## Crystals of three elements: band gap and volume per atom

The band gap and volume per atom of 9 crystals of three elements are given in the table. All of them were obtained from calculations with rVV10 in the unnamed plane-wave code.

```
crystal   structure  band gap (eV)  volume per atom (Å³)
B4PN3          C2/m          0.000                11.125
InBN2          Pmma          0.161                13.174
FeClO          Pmmn          0.000                16.065
MgSn3O4        P4mm          1.258                18.327
Mo2SeS3          Pm          0.786                19.203
SnSeS            Cm          0.488                25.335
CdZnS2        P-6m2          0.211                25.466
Sc2TeSe2        R3m          0.423                26.336
PaBr3O         C2/m          1.650                29.034
```

Among the 3 crystals that contain oxygen, the band gap averages 0.969 eV, while the other crystals average 0.345 eV. The band gap and the volume per atom mostly move together in this table, with a larger band gap usually meaning a larger volume per atom. An example that does not fit is MgSn3O4, whose band gap of 1.258 eV is larger than the 0.211 eV of CdZnS2, while its volume per atom, at 18.327 Å³, is smaller than the 25.466 Å³ of CdZnS2.